The following table contains the mean nearest-neighbour distance, shear modulus and bulk modulus of 10 crystals that contain oxygen. These values were obtained by calculation with r2SCAN+D3(BJ)-ATM, run in the unnamed plane-wave code.

| crystal | structure | mean nearest-neighbour distance (Å) | shear modulus (GPa) | bulk modulus (GPa) |
|---|---|---|---|---|
| La2YAl3O9 | P-3m1 | 2.022 | 146 | 218.34 |
| SrCaHf2O6 | Cmmm | 2.161 | 106 | 168.67 |
| HfSiGeSnO8 | Imm2 | 1.856 | 109 | 232.98 |
| Al2O3 | R-3c | 1.852 | 168 | 259.98 |
| KBa4P3O | I4/mcm | 2.662 | 21 | 35.34 |
| ZrSi3O8 | P2/m | 1.810 | 172 | 284.05 |
| KBa4Bi3O | I4/mcm | 2.907 | 18 | 26.61 |
| VO2 | rutile | 1.907 | 123 | 242.85 |
| MgZnSnO4 | Imma | 2.000 | 63 | 168.94 |
| HfSi3O8 | P2/m | 1.808 | 178 | 290.01 |

On the whole, where the shear modulus was higher, the bulk modulus was higher too. This tendency did not hold for La2YAl3O9 and HfSiGeSnO8. Although La2YAl3O9 had the higher shear modulus (146 GPa against 109 GPa), its bulk modulus of 218.34 GPa was lower than the 232.98 GPa of HfSiGeSnO8.

No crystal in the table exceeded HfSi3O8 in shear modulus (178 GPa), and none fell below KBa4Bi3O (18 GPa). For the 3 crystals in the table that contain silicon, the shear modulus averaged 153 GPa. The remaining crystals averaged 92 GPa.